For 6 crystals of space group Cmmm that contain fluorine, this entry gives lattice parameter a, lattice parameter b, shear modulus and minimum optical phonon frequency as obtained from MACE-MPA-0 calculations in MACE 0.3.16.

```
crystal     a (Å)  b (Å)  shear modulus (GPa)  min. optical phonon at Γ (cm⁻¹)
MgNiF4     6.6482   6.65                   49                             82.5
Mg3CoF8    6.6599   6.66                   46                             96.8
Mg3FeF8    6.6759   6.69                   44                             95.2
CoNiF4     6.7283   6.71                   40                             65.6
MgPdF4     6.9392   6.90                   32                             64.0
CrCoCl2F2  6.8239   8.31                   26                            107.3
```

MgPdF4 shows the largest lattice parameter a in the table (6.9392 Å), while MgNiF4 shows the smallest (6.6482 Å). Crystals with a larger lattice parameter a tend to have a lower shear modulus. Against the trend, MgPdF4 combines a larger lattice parameter a than CrCoCl2F2 (6.9392 Å versus 6.8239 Å) with a higher shear modulus (32 GPa versus 26 GPa).